## Crystals that contain ruthenium: Young's modulus and longitudinal speed of sound

Calculated here with r2SCAN in the unnamed code: Young's modulus and longitudinal speed of sound of 12 crystals that contain ruthenium, one row per crystal. Calculations of this type leave open whether all these crystals can be made, and a number of them exist only on paper.

| crystal | structure | Young's modulus (GPa) | longitudinal speed of sound (km/s) |
|---|---|---|---|
| PaInRu2 | Heusler | 104 | 4.34 |
| In2Ru | Fddd | 142 | 4.49 |
| FeRu5Sn6 | C2/m | 165 | 5.03 |
| TiAlRuW | F-43m | 165 | 5.33 |
| FeRuTe4 | P2/m | 185 | 4.99 |
| Ti3Ru2 | I4/mmm | 263 | 6.56 |
| RuSi | CsCl type | 309 | 7.12 |
| Al6Co2RhRu3 | Cmmm | 313 | 7.08 |
| CoRuMo2 | P4/mmm | 324 | 6.48 |
| Al2RhRu | Heusler | 330 | 6.98 |
| Al4Co2RhRu | I4/mmm | 334 | 7.31 |
| RhRu3 | Cu3Au type | 529 | 7.01 |

Range of Young's modulus: from 104 GPa for PaInRu2 up to 529 GPa for RhRu3. Sorting by longitudinal speed of sound roughly sorts by Young's modulus as well, with a higher longitudinal speed of sound usually meaning a higher Young's modulus. Not every pair follows the tendency. The longitudinal speed of sound of RuSi is higher than that of Al2RhRu (7.12 km/s versus 6.98 km/s), while its Young's modulus of 309 GPa is lower than the 330 GPa of Al2RhRu. Those that contain rhodium, 4 in number, average a Young's modulus of 376 GPa. For the other crystals the mean is 207 GPa.